# Crystals of space group P6_3mc compared by volume per atom and minimum direct gap

This section collects volume per atom and minimum direct gap for 8 crystals of space group P6_3mc. The values are results of HSE06 calculations carried out with VASP. Only the mean atomic mass is not a calculated quantity here. It is fixed by the formula.

| crystal | volume per atom (Å³) | mean atomic mass (u) | minimum direct gap (eV) |
|---|---|---|---|
| SiSn | 27.012 | 73.4 | 1.0 |
| CdS | 25.542 | 72.2 | 2.1 |
| MgS | 22.620 | 28.2 | 4.5 |
| CaInAsO | 21.422 | 61.5 | 1.6 |
| ZnS | 19.935 | 48.7 | 3.3 |
| CaGaAsO | 19.046 | 50.2 | 2.5 |
| CaAlAsO | 18.669 | 39.5 | 3.2 |
| SiC | 10.262 | 20.0 | 4.4 |

There is a general tendency for the volume per atom to be larger in crystals whose mean atomic mass is higher. Not every pair follows the rule. For CaGaAsO the mean atomic mass is 50.2 u and for MgS it is 28.2 u, yet the volume per atom of CaGaAsO (19.046 Å³) is smaller than that of MgS (22.620 Å³). At the upper end of the volume per atom column stands SiSn with 27.012 Å³. At the lower end stands SiC with 10.262 Å³. These calculations say nothing about whether all of the crystals can be made, and some of them have so far been described only on paper.